Calculated band gaps for a set of crystals that contain magnesium

The table lists band gaps for 9 crystals that contain magnesium, calculated at the HSE06@PBE level with GPAW. Structures were relaxed beforehand with PBEsol. The column of mean atomic mass follows directly from each formula.

| crystal | mean atomic mass (u) | band gap (eV) |
|---|---|---|
| MgBe5B4O12 (P2/m) | 14 | 7.34 |
| MgAlGaO4 (Imma) | 26 | 5.69 |
| MgSeO4 (Cmcm) | 28 | 5.06 |
| MgZnW2O8 (P2) | 49 | 4.96 |
| MgAl2Ga2CdO8 (Imm2) | 33 | 4.45 |
| MgZn3O4 (Pmm2) | 36 | 3.00 |
| Mg3CdSe4 (Amm2) | 63 | 2.79 |
| Mg2TeS (R3m) | 52 | 2.23 |
| Mg4Ta2Se9 (P-3c1) | 78 | 1.35 |

Among these crystals, MgBe5B4O12 shows the largest band gap and Mg4Ta2Se9 the smallest, with 7.34 eV and 1.35 eV. Crystals with a larger band gap mostly have a lower mean atomic mass. Counter to this, the mean atomic mass of MgZnW2O8 (49 u) is higher than that of MgAl2Ga2CdO8 (33 u), although MgZnW2O8 has the larger band gap (4.96 eV against 4.45 eV). Averaged over the 6 crystals that contain oxygen, the band gap is 5.08 eV. The remaining crystals average 2.12 eV.